The table lists mean nearest-neighbour distance and density for 19 crystals that contain titanium, calculated with PET-MAD-S 1.6 in UPET. Mean atomic masses follow from the chemical formulas and are not results of the calculations.

```json
[
  {"crystal": "TiPt (Pmma)", "mean atomic mass (u)": 121, "mean nearest-neighbour distance (Å)": 2.74, "density (g/cm³)": 13.1},
  {"crystal": "TiMo (P2_1/m)", "mean atomic mass (u)": 72, "mean nearest-neighbour distance (Å)": 2.65, "density (g/cm³)": 7.4},
  {"crystal": "TiAl2Ni (Pmc2_1)", "mean atomic mass (u)": 40, "mean nearest-neighbour distance (Å)": 2.61, "density (g/cm³)": 4.7},
  {"crystal": "TiGaNiRu (P4mm)", "mean atomic mass (u)": 69, "mean nearest-neighbour distance (Å)": 2.57, "density (g/cm³)": 8.6},
  {"crystal": "TiAlWC (P-6m2)", "mean atomic mass (u)": 68, "mean nearest-neighbour distance (Å)": 2.28, "density (g/cm³)": 8.4},
  {"crystal": "TiTa2AlC2 (P6_3/mmc)", "mean atomic mass (u)": 77, "mean nearest-neighbour distance (Å)": 2.28, "density (g/cm³)": 9.9},
  {"crystal": "Ti3GeC2 (P6_3/mmc)", "mean atomic mass (u)": 40, "mean nearest-neighbour distance (Å)": 2.22, "density (g/cm³)": 5.4},
  {"crystal": "Ba2TiSnO6 (Fm-3m)", "mean atomic mass (u)": 54, "mean nearest-neighbour distance (Å)": 2.17, "density (g/cm³)": 6.6},
  {"crystal": "Hf4Ti4CN7 (Amm2)", "mean atomic mass (u)": 63, "mean nearest-neighbour distance (Å)": 2.16, "density (g/cm³)": 9.8},
  {"crystal": "Ti2CN (R-3m)", "mean atomic mass (u)": 30, "mean nearest-neighbour distance (Å)": 2.14, "density (g/cm³)": 5.1},
  {"crystal": "Ti7CN6 (R-3m)", "mean atomic mass (u)": 31, "mean nearest-neighbour distance (Å)": 2.12, "density (g/cm³)": 5.3},
  {"crystal": "ZrTi4N5 (I4/m)", "mean atomic mass (u)": 35, "mean nearest-neighbour distance (Å)": 2.10, "density (g/cm³)": 5.8},
  {"crystal": "TiO (C2/m)", "mean atomic mass (u)": 32, "mean nearest-neighbour distance (Å)": 2.04, "density (g/cm³)": 5.0},
  {"crystal": "Zr2HfTiO8 (Pmm2)", "mean atomic mass (u)": 45, "mean nearest-neighbour distance (Å)": 2.02, "density (g/cm³)": 6.8},
  {"crystal": "TiCr2WC2 (P4mm)", "mean atomic mass (u)": 60, "mean nearest-neighbour distance (Å)": 1.98, "density (g/cm³)": 9.2},
  {"crystal": "ZrTiO4 (I-4m2)", "mean atomic mass (u)": 34, "mean nearest-neighbour distance (Å)": 1.98, "density (g/cm³)": 4.4},
  {"crystal": "TiSi8SnC10 (R3m)", "mean atomic mass (u)": 26, "mean nearest-neighbour distance (Å)": 1.90, "density (g/cm³)": 3.8},
  {"crystal": "TiO2 (P4_2/nmc)", "mean atomic mass (u)": 27, "mean nearest-neighbour distance (Å)": 1.88, "density (g/cm³)": 4.5},
  {"crystal": "Ti2O3 (R-3m)", "mean atomic mass (u)": 29, "mean nearest-neighbour distance (Å)": 1.82, "density (g/cm³)": 2.0}
]
```

Of the crystals listed, TiPt has the largest mean nearest-neighbour distance (2.74 Å) and Ti2O3 the smallest mean nearest-neighbour distance (1.82 Å). In most cases, the mean nearest-neighbour distance increases as the mean atomic mass does.

The trend does not hold for TiCr2WC2 and Ti2CN. With 60 u against 30 u, the mean atomic mass of TiCr2WC2 is higher, while its mean nearest-neighbour distance, 1.98 Å against 2.14 Å, is smaller. The mean atomic mass is higher for Hf4Ti4CN7 (63 u) than for TiAl2Ni (40 u), but the mean nearest-neighbour distance is smaller for Hf4Ti4CN7 (2.16 Å) than for TiAl2Ni (2.61 Å), so this pair is another exception.

The calculations do not establish that these crystals can all be made. Some have never existed outside of paper.